Below are the volume per atom, shear modulus and band gap for 9 crystals that contain gallium. I computed every value with r2SCAN in the unnamed plane-wave code.

| crystal | structure | volume per atom (Å³) | shear modulus (GPa) | band gap (eV) |
|---|---|---|---|---|
| Ga3AlN4 | Pm | 11.129 | 118.3 | 2.9 |
| GaInN2 | P-4m2 | 13.371 | 77.2 | 0.7 |
| GaIr | Pnma | 15.095 | 44.5 | 0.0 |
| GaCd3C | Pm-3m | 19.629 | 13.4 | 0.0 |
| Al2GaP3 | Imm2 | 20.467 | 53.4 | 1.9 |
| Ga3As2P | I-4m2 | 21.880 | 50.9 | 1.4 |
| Al3Ga3SbAs5 | P3m1 | 23.785 | 43.7 | 0.3 |
| GaIn2SbAs2 | P3m1 | 28.701 | 29.0 | 0.0 |
| AlGa2In3Sb6 | C222 | 32.016 | 27.2 | 0.3 |

Where the band gap is larger, the shear modulus is usually higher too. The rule is not strict. AlGa2In3Sb6 and GaIr do not fit the trend: band gap 0.3 eV against 0.0 eV, yet shear modulus 27.2 GPa against 44.5 GPa, so the shear modulus of AlGa2In3Sb6 is lower. I get the lowest shear modulus for GaCd3C (13.4 GPa) and the highest shear modulus for Ga3AlN4 (118.3 GPa).

Whether every crystal here can be made is not something these calculations show. Some are only on paper.